**Distance to the site's neighbours and substitution energy in a set of point defects in crystals that contain tin**

This table collects calculated distance to the site's neighbours and substitution energy for 9 point defects in crystals that contain tin, obtained with MACE-MPA-0 in MACE 0.3.16.

```
crystal	crystal structure	defect	mean distance to neighbours (Å)	substitution energy (eV)
Si5SnC6	Cm	Al-doped, cell of 48 atoms	2.0158	-2.3
GeSnC2	P3m1	Al-doped, cell of 32 atoms	2.0698	-0.7
SnSe2	I4_1/amd	Al-doped, cell of 24 atoms	2.6117	-0.7
SnC	P6_3mc	B-doped, cell of 48 atoms	2.1951	-0.6
Ge15Sn	P3m1	As-doped, cell of 48 atoms	2.5351	0.1
GeSn	R-3m	Sb-doped, cell of 28 atoms	2.7881	0.1
MgTiSnTe4	–	Au-doped, sheet, cell of 28 atoms	2.8164	0.6
SnSeS	C2	As-doped, cell of 24 atoms	2.7093	1.3
Sn3Te2Se	P-3m1	N-doped, cell of 24 atoms	2.9055	2.3
```

As a tendency, the substitution energy increases with the distance to the site's neighbours, so crystals with a larger distance to the site's neighbours mostly show a higher substitution energy. Al-doped SnSe2 and B-doped SnC break the pattern. The distance to the site's neighbours is 2.6117 Å for Al-doped SnSe2 and 2.1951 Å for B-doped SnC, yet the substitution energy of Al-doped SnSe2, -0.7 eV, is lower than the -0.6 eV of B-doped SnC.

Taking the 3 crystals that contain carbon separately, their mean substitution energy is -1.2 eV, compared with 0.6 eV for the remaining crystals. The substitution energy of N-doped Sn3Te2Se, 2.3 eV, is the highest value in the table, and that of Al-doped Si5SnC6, -2.3 eV, is the lowest. The defect energies are for neutral defects, with atoms exchanged with the pure elements.